The table that follows reports the mean nearest-neighbour distance, density and net spin moment per atom of 18 crystals that contain titanium, each calculated with PBEsol in VASP 6.6.1.

```
crystal	mean nearest-neighbour distance (Å)	density (g/cm³)	net moment per atom (μB)
TiSiN (Pmn2_1)	1.91	4.2	0.189
TiNbV2O8 (P2/m)	1.94	4.9	0.243
CaTiFe2O6 (R3)	1.95	4.6	0.000
TiFeO3 (Cmcm)	1.99	5.3	0.800
ScTiO3 (R-3c)	2.00	4.4	0.194
Y2TiAlO6 (Fm-3m)	2.01	5.4	0.043
Sc2TiSbO6 (R3)	2.03	4.9	0.099
Ti4CrN5 (I4/m)	2.05	5.7	0.151
Ca2TiRuO6 (P4/mmm)	2.07	4.7	0.032
ZrTiCr2N4 (P2/m)	2.08	6.5	0.510
Ba2TiMnO6 (P4/mmm)	2.11	6.4	0.300
ZrTi2CrC4 (C2/m)	2.13	5.8	0.149
Ti2VCo2Ge (P-6m2)	2.46	7.2	0.221
CaTi2S4 (spinel)	2.50	3.0	0.252
TiVCo4Sn2 (P4/nmm)	2.58	8.9	0.607
TiVCo4Sn2 (P4/mmm)	2.58	8.9	0.603
HfTiSi (half-Heusler)	2.69	7.0	0.968
TiAgPt2 (P4/mmm)	2.76	14.8	0.171
```

In general, the density is higher where the mean nearest-neighbour distance is larger, although the trend is not strict. Compare CaTi2S4 with Y2TiAlO6. The mean nearest-neighbour distance is larger for CaTi2S4 (2.50 Å against 2.01 Å), but the density of CaTi2S4 is lower (3.0 g/cm³ against 5.4 g/cm³). Averaged over the 3 crystals that contain calcium, the density is 4.1 g/cm³, compared with 6.7 g/cm³ for the remaining ones.